This table gives calculated values of the lattice parameter a and density for 9 crystals of space group P-6. All calculations were carried out with LAK in VASP 6.6.1.

| crystal | a (Å) | density (g/cm³) |
|---|---|---|
| Ta2VN3 | 5.151 | 11.4 |
| Ta2NbN3 | 5.251 | 11.7 |
| Ta5NbN6 | 5.257 | 12.7 |
| HfWN2 | 5.265 | 13.8 |
| ZrWN2 | 5.310 | 10.4 |
| Zr2NbN3 | 5.409 | 6.8 |
| YScH6O6 | 6.262 | 3.4 |
| YInH6O6 | 6.440 | 4.2 |
| LaYH6O6 | 6.464 | 4.1 |

The lattice parameter a ranges from 5.151 Å for Ta2VN3 to 6.464 Å for LaYH6O6. There is a general tendency for the density to fall as the lattice parameter a rises: a larger lattice parameter a mostly goes with a lower density. Compare HfWN2 with Ta2VN3: HfWN2 has the larger lattice parameter a (5.265 Å against 5.151 Å) but the higher density (13.8 g/cm³ against 11.4 g/cm³).